## Films with (11-20) faces: ionisation energy, electron affinity and band gap

The table lists 8 films with (11-20) faces with their ionisation energy, electron affinity and band gap. All values were calculated with r2SCAN+D3(BJ) in the unnamed code. The structures used here come from an earlier relaxation with PBE.

| crystal | crystal structure | film | ionisation energy (eV) | electron affinity (eV) | band gap (eV) |
|---|---|---|---|---|---|
| Zn3CdO4(11-20) | P3m1 | 6.7 Å | 6.120 | 4.7 | 1.443 |
| ZnHg4S5(11-20) | R3m | 8.3 Å | 5.950 | 4.8 | 1.180 |
| Zn2Cd2Te3Se(11-20) | R3m | 11.1 Å | 5.581 | 3.9 | 1.673 |
| AlGaIn2N4(11-20) | P3m1 | 5.1 Å | 5.360 | 4.5 | 0.876 |
| In4CdAs4S(11-20) | R3m | 6.5 Å | 5.249 | 4.3 | 0.964 |
| Ga4SbAsP2(11-20) | R3m | 10.2 Å | 5.063 | 4.1 | 0.917 |
| GaInAsN(11-20) | R3m | 5.6 Å | 4.897 | 4.6 | 0.298 |
| GdYSb2(11-20) | R-3m | 4.4 Å | 4.512 | 3.8 | 0.738 |

- The ionisation energy ranges from 4.512 eV for GdYSb2(11-20) to 6.120 eV for Zn3CdO4(11-20).
- The ionisation energy and the band gap tend to rise together. A higher ionisation energy usually comes with a larger band gap.
- Compare Zn3CdO4(11-20) and Zn2Cd2Te3Se(11-20): ionisation energy 6.120 eV and 5.581 eV, band gap 1.443 eV and 1.673 eV. Here the crystal with the higher ionisation energy has the smaller band gap, against the trend.
- Group the crystals that contain zinc. There are 3 of them, with a mean ionisation energy of 5.884 eV. The others average 5.016 eV.